**Outward shift of the neighbours and defect formation energy of aluminium vacancies from calculation**

The table below lists the outward shift of the neighbours and defect formation energy of 12 aluminium vacancies, calculated at the PET-OMat-S level with UPET 0.3.1.

```
crystal,crystal structure,defect,mean outward shift of neighbours (Å),defect formation energy (eV)
Al7Cu,C2/m,"Al vacancy (site 3 of 4), cell of 23 atoms",-0.038,0.6
Hf5NbAl2C4,P3m1,"Al vacancy (next to 6 Al, 3 Hf and 3 Nb), cell of 35 atoms",-0.012,2.6
Al4CuRu,I422,"Al vacancy, cell of 23 atoms",-0.032,1.6
TiAl2,Cmmm,"Al vacancy (site 3 of 3), cell of 35 atoms",-0.011,1.5
GaAl3As4,R3m,"Al vacancy (site 3 of 3), −2% biaxial strain in the (0001) plane, cell of 31 atoms",-0.185,3.3
Al5AgS8,F-43m,"Al vacancy (6-fold site), cell of 27 atoms",0.030,4.9
Al4CoIr2,R-3m,"Al vacancy (11-fold site), cell of 27 atoms",-0.017,3.5
Al3PN2,P3m1,"Al vacancy (site 6 of 6), cell of 35 atoms",0.408,0.7
Al2AsP,R3m,"Al vacancy (next to 4 As), cell of 31 atoms",-0.100,3.8
NbAl6W,Cmmm,"Al vacancy (site 3 of 3), cell of 31 atoms",-0.033,1.2
Al6InSb7,R3m,"Al vacancy (site 6 of 6), cell of 41 atoms",-0.200,2.4
Hf2Al3Cu,Cm,"Al vacancy (next to 2 Al and 1 Cu), cell of 35 atoms",-0.140,2.1
```

Comparing the outward shift of the neighbours with the defect formation energy, we find no clear trend in this table. The 3 crystals that contain copper have a mean defect formation energy of 1.4 eV, while the remaining ones average 2.7 eV.

All defects are neutral, and their energies refer to atoms exchanged with the pure elements.